You'll find 6 crystals of four elements listed below together with their density of states near the Fermi level and Fermi velocity, each calculated with r2SCAN using VASP. For the geometries, I used structures that had been relaxed with r2SCAN+rVV10 beforehand.

| crystal | DOS within 0.2 eV of the Fermi level (states/eV per atom) | mean Fermi velocity (×10⁵ m/s) |
|---|---|---|
| BSbAsP (R3m) | 0.217 | 13.5 |
| AlSbAsP (R3m) | 0.316 | 10.0 |
| GaBSbAs (R3m) | 0.333 | 9.5 |
| FeCoPI (Pmm2) | 0.517 | 3.2 |
| FeCoPCl (Pmm2) | 0.617 | 2.4 |
| FeCoPBr (Pmm2) | 0.641 | 2.4 |

The table suggests that the density of states near the Fermi level tends to be lower in crystals whose Fermi velocity is higher, at least as a rule. Averaged over the 3 crystals that contain antimony, the Fermi velocity is 11.0 ×10⁵ m/s. For the others it is 2.7 ×10⁵ m/s.